Here we look at 10 crystals of four elements. For each one, N12 calculations in VASP gave the minimum direct gap and mean nearest-neighbour distance shown in the table.

| crystal | minimum direct gap (eV) | mean nearest-neighbour distance (Å) |
|---|---|---|
| AlCd2AuSe4 (I-42m) | 0.312 | 2.4824 |
| NaIn3P2Te2 (P-4m2) | 0.548 | 2.6686 |
| Zn2Sn2As3P (C2) | 0.234 | 2.4382 |
| MgCu2GeSe4 (I-42m) | 0.308 | 2.4181 |
| CuBC4N4 (P-43m) | 3.572 | 1.2664 |
| NaCu2SbS4 (I-42m) | 0.681 | 2.3685 |
| LiAlCd2Se4 (I-42m) | 1.722 | 2.4693 |
| TiZn2GeO6 (R3) | 2.949 | 1.8865 |
| Zr2GeSnO8 (I-4) | 3.826 | 1.9145 |
| Mg2ZnCdO4 (R-3m) | 2.049 | 2.1324 |

Zr2GeSnO8 has the largest minimum direct gap, 3.826 eV, and Zn2Sn2As3P the smallest, 0.234 eV. There is a clear tendency in the table. Crystals whose mean nearest-neighbour distance is larger usually have a minimum direct gap that is smaller. An exception is NaIn3P2Te2: its mean nearest-neighbour distance is larger than that of Zn2Sn2As3P (2.6686 Å against 2.4382 Å), yet its minimum direct gap is larger (0.548 eV against 0.234 eV). Averaged over the 3 crystals that contain oxygen, the minimum direct gap is 2.941 eV. The remaining crystals average 1.054 eV. Calculations like these do not tell us whether all of these crystals can be made. Some of them exist only on paper.